## Crystals of two elements, Debye temperature and Fermi velocity

I ran LDA calculations in SIESTA for 15 crystals of two elements, and the table collects their Debye temperature and Fermi velocity.

| crystal | structure | elastic Debye temperature (K) | mean Fermi velocity (×10⁵ m/s) |
|---|---|---|---|
| AuSn | CsCl type | 122.8 | 12.84 |
| ZnAu3 | Cu3Au type | 172.5 | 10.22 |
| Au3Pd | P-6m2 | 191.7 | 8.37 |
| GeSn | rock salt | 210.0 | 13.62 |
| ZnTe | rock salt | 230.8 | 6.61 |
| Ag3Pd | P-6m2 | 276.0 | 8.99 |
| Zn3Pd | P-6m2 | 339.0 | 8.00 |
| ZnIr | CsCl type | 359.8 | 4.78 |
| NbN | wurtzite | 375.6 | 3.35 |
| LiGa | Fd-3m | 385.6 | 4.89 |
| TiZn3 | Cu3Au type | 394.6 | 3.67 |
| Ni3Sn | Cu3Au type | 446.9 | 1.51 |
| RhW | P4/mmm | 448.4 | 7.81 |
| NbS | I4_1md | 530.7 | 4.77 |
| MnSi | CsCl type | 647.7 | 4.25 |

Of all entries, MnSi has the highest Debye temperature, at 647.7 K, and AuSn has the lowest, at 122.8 K. On the whole, Fermi velocity falls as Debye temperature rises in this table, with some exceptions. One exception is RhW: its Debye temperature is higher than that of NbN (448.4 K against 375.6 K), yet its Fermi velocity is higher (7.81 ×10⁵ m/s against 3.35 ×10⁵ m/s). I would not tell Ni3Sn and RhW apart by Debye temperature (446.9 K and 448.4 K), but their Fermi velocity values, 1.51 ×10⁵ m/s and 7.81 ×10⁵ m/s, differ clearly. Mean Debye temperature: 162.3 K for the 3 crystals that contain gold, 387.1 K for all others.